Below are the minimum direct gap and ionisation energy of 11 films that contain sulfur, all computed with LDA using GPAW 26.7.0. Before these calculations, the crystal structures had been relaxed with PBE.

| crystal | crystal structure | film | minimum direct gap (eV) | ionisation energy (eV) |
|---|---|---|---|---|
| Li2SO4(100) | P2_1/c | 8.1 Å | 5.8 | 7.459 |
| WSBr(001) | F-43m | 15.1 Å | 0.5 | 4.847 |
| PbS(001) | rock salt | 9.0 Å | 0.9 | 4.804 |
| Al2SeS(100) | Pmn2_1 | 3.7 Å | 2.2 | 5.807 |
| Mg3TeSeS(11-20) | P3m1 | 8.6 Å | 2.1 | 5.917 |
| GeSnTeS(11-20) | R3m | 6.3 Å | 0.9 | 5.033 |
| Cd3Te2S(100) | I-4m2 | 4.5 Å | 1.6 | 5.537 |
| CdZnS2(11-20) | P3m1 | 8.0 Å | 1.9 | 6.357 |
| Pb5Se3S2(110) | C2/m | 16.4 Å | 0.9 | 4.779 |
| Ca2Zn2SeS3(11-20) | P3m1 | 8.3 Å | 2.2 | 5.414 |
| CuAgAs2S2(100) | Pmn2_1 | 3.9 Å | 0.3 | 5.190 |

Crystals with a higher ionisation energy mostly have a larger minimum direct gap as well. Not all crystals follow this. CuAgAs2S2(100) has a higher ionisation energy than PbS(001) (5.190 eV against 4.804 eV) but a smaller minimum direct gap (0.3 eV against 0.9 eV). The minimum direct gap ranges from 0.3 eV for CuAgAs2S2(100) to 5.8 eV for Li2SO4(100).